### Computed values of lattice parameter c and volume per atom for crystals of space group P31m that contain carbon

Calculated values of the lattice parameter c and volume per atom are given below for 6 crystals of space group P31m that contain carbon. They were obtained with HSE06, using the unnamed code.

```
crystal,c (Å),volume per atom (Å³)
NbV5C3,4.568,11.10
Ti5NbC3,4.910,13.16
Ta5NbC3,4.940,13.76
Hf5NbC3,5.251,16.09
Si6GeC5,5.267,11.70
Si6Ge5C,6.204,18.97
```

At one end of the range lies Si6Ge5C, with a lattice parameter c of 6.204 Å, and at the other end lies NbV5C3, with a lattice parameter c of 4.568 Å. The lattice parameter c and the volume per atom are broadly related in the same sense, a larger lattice parameter c usually going with a larger volume per atom.

Comparison of Si6GeC5 with Ta5NbC3 shows a departure from this pattern. The lattice parameter c of Si6GeC5 is larger (5.267 Å compared with 4.940 Å), whereas its volume per atom is smaller (11.70 Å³ compared with 13.76 Å³). Although Hf5NbC3 and Si6GeC5 hardly differ in the lattice parameter c, at 5.251 Å and 5.267 Å, a clear difference is seen in the volume per atom, at 16.09 Å³ and 11.70 Å³.